Comparing crystals that contain yttrium by minimum optical phonon frequency, volume per atom and shear modulus

Using PET-OMat-S in UPET, we calculated the minimum optical phonon frequency, volume per atom and shear modulus of 8 crystals that contain yttrium, and the results are collected in the table below. The mean atomic mass is given by the formula of each crystal, not by the calculations.

\begin{tabular}{lrrrr}
\hline
crystal & mean atomic mass (u) & min. optical phonon at Γ (cm⁻¹) & volume per atom (Å³) & shear modulus (GPa) \\
\hline
Y2ScAl2N5 (C2/m) & 34.68 & -205 & 12.084 & 88.7 \\
Na3CaYTe4 (P-43m) & 78.71 & 22 & 38.894 & 6.2 \\
Y2MgP2Br2 (R3m) & 60.55 & 44 & 29.102 & 12.5 \\
YIn3C3 (P6\_3/mmc) & 67.06 & 45 & 16.642 & 68.5 \\
LiYTa (P6\_3/mmc) & 92.27 & 54 & 20.900 & 19.8 \\
KYAl2Au2 (Cm) & 95.98 & 66 & 22.970 & 22.6 \\
Y3Ti3Al2C2 (P4mm) & 48.83 & 80 & 18.773 & 61.1 \\
YSc2InN4 (P2/m) & 43.71 & 111 & 12.707 & 110.0 \\
\hline
\end{tabular}

YSc2InN4 has the highest shear modulus in the table, 110.0 GPa, and Na3CaYTe4 the lowest shear modulus, 6.2 GPa. A larger volume per atom tends to go with a lower shear modulus in this table. One pair that breaks the pattern is KYAl2Au2 and LiYTa. Although KYAl2Au2 has a larger volume per atom (22.970 Å³, compared with 20.900 Å³ for LiYTa), its shear modulus is higher (22.6 GPa, compared with 19.8 GPa). Some of the phonon frequencies in the table are listed as negative. These are imaginary frequencies, and they show that the structure is not stable as it stands.